Minimum direct gaps of crystals of three elements: calculated values

The table below gives the minimum direct gaps of 17 crystals of three elements, calculated with TASK in VASP. All structures had first been relaxed with HSE06, and the calculations were made on those. The mean atomic mass follows from the formula alone and was not calculated.

| crystal | structure | mean atomic mass (u) | minimum direct gap (eV) |
|---|---|---|---|
| SiC2N4 | Pn-3m | 15 | 5.6 |
| Mg5ZnO6 | P-6m2 | 24 | 4.7 |
| MgNiO3 | R-3 | 26 | 1.7 |
| ZrSiO4 | I4_1/amd | 31 | 6.2 |
| Mg5HgO6 | P-6m2 | 35 | 0.7 |
| CuScO2 | R-3m | 35 | 3.1 |
| ZnMoO4 | P2/c | 38 | 3.1 |
| InAlN2 | Pna2_1 | 42 | 2.7 |
| HfSiO4 | F-43m | 45 | 7.6 |
| ScTaO4 | P2/c | 48 | 5.2 |
| SiPbO4 | F-43m | 50 | 2.5 |
| SrSnO3 | Imma | 51 | 3.4 |
| Na3PSe4 | I-43m | 52 | 2.4 |
| KTaO3 | R-3 | 54 | 5.7 |
| PbTiO3 | P4mm | 61 | 4.0 |
| AlCuTe2 | I-42d | 86 | 2.4 |
| VAg3Te4 | P-43m | 111 | 0.9 |

There is no evident connection between the mean atomic mass and the minimum direct gap among these crystals. The largest minimum direct gap belongs to HfSiO4 (7.6 eV), and the smallest minimum direct gap to Mg5HgO6 (0.7 eV). Taking separately the 4 crystals that contain silicon, I find a mean minimum direct gap of 5.5 eV, compared with 3.1 eV for the other crystals.